Calculated values of minimum optical phonon frequency, mean nearest-neighbour distance and maximum zone-centre phonon frequency without LO shift, crystals that contain bismuth

This table collects calculated minimum optical phonon frequency, mean nearest-neighbour distance and maximum zone-centre phonon frequency without LO shift for 9 crystals that contain bismuth. The calculations used PBE and were carried out in the unnamed plane-wave code. The mean atomic mass is not a calculated result but follows directly from the formula.

\begin{tabular}{lrrrrr}
\hline
crystal & structure & min. optical phonon at Γ (cm⁻¹) & mean nearest-neighbour distance (Å) & mean atomic mass (u) & max. phonon at Γ, no LO shift (cm⁻¹) \\
\hline
LaPtBi & half-Heusler & 80.41 & 3.0188 & 181.0 & 126 \\
Mg3Bi2 & P-3m1 & 51.80 & 2.9932 & 98.2 & 225 \\
BaPd2BiSb & Pmm2 & -29.06 & 2.9270 & 136.2 & 154 \\
In6BiSb5 & P-4m2 & 24.77 & 2.8839 & 125.6 & 170 \\
La2BiClF2 & P4mm & 40.05 & 2.7668 & 93.4 & 258 \\
GeBiSbS4 & I-4m2 & -189.20 & 2.7571 & 75.9 & 228 \\
V2MnCoBi2 & R3m & 83.07 & 2.4991 & 105.6 & 285 \\
AgBiO2 & C2/c & 25.96 & 2.2397 & 87.2 & 373 \\
TaNb2BiO10 & Amm2 & 48.06 & 1.8983 & 52.6 & 927 \\
\hline
\end{tabular}

The mean nearest-neighbour distance mostly decreases as the maximum zone-centre phonon frequency without LO shift increases, with some exceptions. Compare Mg3Bi2 and BaPd2BiSb: the maximum zone-centre phonon frequency without LO shift is 225 cm⁻¹ for Mg3Bi2 and 154 cm⁻¹ for BaPd2BiSb, so Mg3Bi2 has the higher maximum zone-centre phonon frequency without LO shift. Its mean nearest-neighbour distance is nevertheless larger, at 2.9932 Å against 2.9270 Å. The largest and smallest values of maximum zone-centre phonon frequency without LO shift are found for TaNb2BiO10 (927 cm⁻¹) and LaPtBi (126 cm⁻¹) respectively. Negative phonon frequencies in the table correspond to imaginary modes. They mark the structure as unstable in the form considered here.